## Calculated effective hole mass, effective electron mass and band gap of crystals of three elements

Listed here are 10 crystals of three elements with their effective hole mass, effective electron mass and band gap. The values were calculated with PBEsol, using SIESTA 5.4.2. The geometries were taken from an earlier relaxation with PBE.

```json
[
  {"crystal": "Ga3InP4", "structure": "Cm", "hole mass (mₑ)": 0.200, "electron mass (mₑ)": 0.109, "band gap (eV)": 0.9},
  {"crystal": "Al3BAs4", "structure": "Cm", "hole mass (mₑ)": 0.211, "electron mass (mₑ)": 0.138, "band gap (eV)": 0.4},
  {"crystal": "YAl5N6", "structure": "C2/m", "hole mass (mₑ)": 0.484, "electron mass (mₑ)": 0.360, "band gap (eV)": 1.7},
  {"crystal": "Al5GaN6", "structure": "R3", "hole mass (mₑ)": 0.634, "electron mass (mₑ)": 0.299, "band gap (eV)": 3.7},
  {"crystal": "ScInN2", "structure": "Amm2", "hole mass (mₑ)": 0.668, "electron mass (mₑ)": 0.359, "band gap (eV)": 0.8},
  {"crystal": "ZrSiC2", "structure": "P6_3mc", "hole mass (mₑ)": 0.737, "electron mass (mₑ)": 0.456, "band gap (eV)": 0.8},
  {"crystal": "V3Bi3N8", "structure": "Pm", "hole mass (mₑ)": 0.892, "electron mass (mₑ)": 0.825, "band gap (eV)": 0.3},
  {"crystal": "Mg5ZnO6", "structure": "P31m", "hole mass (mₑ)": 1.007, "electron mass (mₑ)": 0.309, "band gap (eV)": 2.8},
  {"crystal": "SiCO4", "structure": "C222_1", "hole mass (mₑ)": 1.918, "electron mass (mₑ)": 0.742, "band gap (eV)": 6.4},
  {"crystal": "HfZnO3", "structure": "R3c", "hole mass (mₑ)": 1.921, "electron mass (mₑ)": 0.374, "band gap (eV)": 3.5}
]
```

As a rule, though not without exceptions, the crystals whose effective electron mass is larger also have the larger effective hole mass. The tendency does not hold for V3Bi3N8 and HfZnO3. With an effective electron mass of 0.825 mₑ, V3Bi3N8 exceeds HfZnO3 (0.374 mₑ), while its effective hole mass of 0.892 mₑ is smaller than the 1.921 mₑ of HfZnO3.